## Calculated mean nearest-neighbour distance and elastic constant C44 for crystals of space group I-4m2

The 12 crystals of space group I-4m2 in the table below are compared by their mean nearest-neighbour distance and elastic constant C44. Every entry is a calculated value, obtained with PBEsol as implemented in VASP 6.6.1.

| crystal | mean nearest-neighbour distance (Å) | C44 (GPa) |
|---|---|---|
| AlB2PN2 | 1.7656 | 199.44 |
| LaNbGe2O8 | 1.8438 | 52.44 |
| VWC | 2.0053 | 127.63 |
| Al2InAsN2 | 2.0758 | 73.43 |
| Si9Sn | 2.3833 | 65.20 |
| Zn3Se2S | 2.3870 | 40.78 |
| Ga2InAs2P | 2.4508 | 47.31 |
| ZrHfS4 | 2.5077 | 11.15 |
| Mg3Se2S | 2.5135 | 23.69 |
| GaIn2SbAs2 | 2.6013 | 32.77 |
| Mg3Te2S | 2.6326 | 17.61 |
| Cd2HgSe3 | 2.6423 | 22.07 |

As a rule, though not without exceptions, the mean nearest-neighbour distance falls as the elastic constant C44 rises. The trend fails for Al2InAsN2 against LaNbGe2O8: Al2InAsN2 leads in elastic constant C44 (73.43 GPa against 52.44 GPa), but its mean nearest-neighbour distance is larger (2.0758 Å against 1.8438 Å). The largest mean nearest-neighbour distance in the table belongs to Cd2HgSe3 (2.6423 Å), the smallest to AlB2PN2 (1.7656 Å).